### Results for films that contain bromine: ionisation energy and minimum direct gap

The following table holds calculated ionisation energy and minimum direct gap for 8 films that contain bromine. The calculations used PBEsol and were run in GPAW. All structures used here had first been relaxed with PBE.

```
crystal,crystal structure,film,ionisation energy (eV),minimum direct gap (eV)
Li4BrCl3(10-10),–,"14 Å, Br at the surface",6.829,4.72
Li2BrCl(110),P4/mmm,5.3 Å,6.811,5.70
ZnHgBiBr(11-20),P3m1,9.4 Å,4.670,0.49
Rb2SnBr6(111),Fm-3m,19.1 Å,6.267,1.35
Ca2BrF3(111),–,"13 Å, Br at the surface",7.528,4.16
CsKBr2(11-20),R-3m,9.9 Å,5.479,3.79
CuAgBr2(11-20),P3m1,8.3 Å,5.338,1.24
Cd2AsBr(11-20),P3m1,9.0 Å,5.173,0.82
```

As a tendency, the ionisation energy is higher in those crystals whose minimum direct gap is larger. The tendency does not hold for Li2BrCl(110) and Ca2BrF3(111). Although Li2BrCl(110) has a larger minimum direct gap (5.70 eV, compared with 4.16 eV), its ionisation energy is lower: 6.811 eV against 7.528 eV.